Below are 8 point defects in crystals that contain silicon with their maximum atomic spin moment and gap between filled and empty levels, each calculated with r2SCAN+D3(BJ)-ATM using the unnamed code. The structures were relaxed beforehand with PBEsol.

| crystal | crystal structure | defect | max. spin moment of an atom (μB) | gap between filled and empty levels (eV) |
|---|---|---|---|---|
| TiSi2O6 | C2 | Er-doped, cell of 36 atoms | 3.215 | 0.257 |
| Si3Ge3N8 | P-6 | Si vacancy, cell of 41 atoms | 0.706 | 0.000 |
| ZrHfSi2O8 | Cm | V-doped, cell of 36 atoms | 0.705 | 1.202 |
| SiO2 | Ima2 | Si vacancy, cell of 35 atoms | 0.766 | 0.726 |
| Mg3ZnSi4N8 | P1 | N interstitial, cell of 33 atoms | 0.199 | 1.127 |
| Zn4SiSnO8 | I-4 | Li-doped, cell of 28 atoms | 0.103 | 0.000 |
| ScInSi2O7 | C2 | Sb-doped, cell of 33 atoms | 0.226 | 0.536 |
| Li4Cd2SiGeO8 | Pm | Cd vacancy (site 1 of 2), cell of 31 atoms | 0.356 | 0.036 |

Gap between filled and empty levels and maximum atomic spin moment show no clear relation in this table.